# Table of density of states near the Fermi level, degree of spin polarisation near the Fermi level and volume per atom for crystals that contain cadmium

Calculations with LDA in VASP give the density of states near the Fermi level, degree of spin polarisation near the Fermi level and volume per atom of the 8 crystals that contain cadmium shown in the table.

```
crystal     structure  DOS within 0.2 eV of the Fermi level (states/eV per atom)  degree of spin polarisation (%)  volume per atom (Å³)
Mn3Cd2Fe3       P-6m2                                                        1.1                             59.6                12.518
Sm2YZn4Cd        R-3m                                                        2.4                             76.4                20.419
MnCdSb2S2          Pm                                                        0.5                             48.9                20.258
ErCd        CsCl type                                                        5.4                             88.9                24.128
MnCdTeSe         R-3m                                                        0.5                              2.3                20.842
BaVCdO4          I4mm                                                        0.4                             66.6                12.837
LiCdCo4Au2       Pmmm                                                        1.2                             74.3                13.160
CdCoO2         P4/nmm                                                        1.0                             75.1                10.897
```

- Among these crystals the density of states near the Fermi level is highest for ErCd (5.4 states/eV per atom) and lowest for BaVCdO4 (0.4 states/eV per atom).
- In most cases the density of states near the Fermi level is higher where the degree of spin polarisation near the Fermi level is higher.
- The tendency does not hold for BaVCdO4 and MnCdSb2S2: the degree of spin polarisation near the Fermi level of BaVCdO4 is higher (66.6 % against 48.9 %), while its density of states near the Fermi level is lower (0.4 states/eV per atom against 0.5 states/eV per atom).

As a rule, LDA slightly underestimates volumes and thus slightly overestimates densities.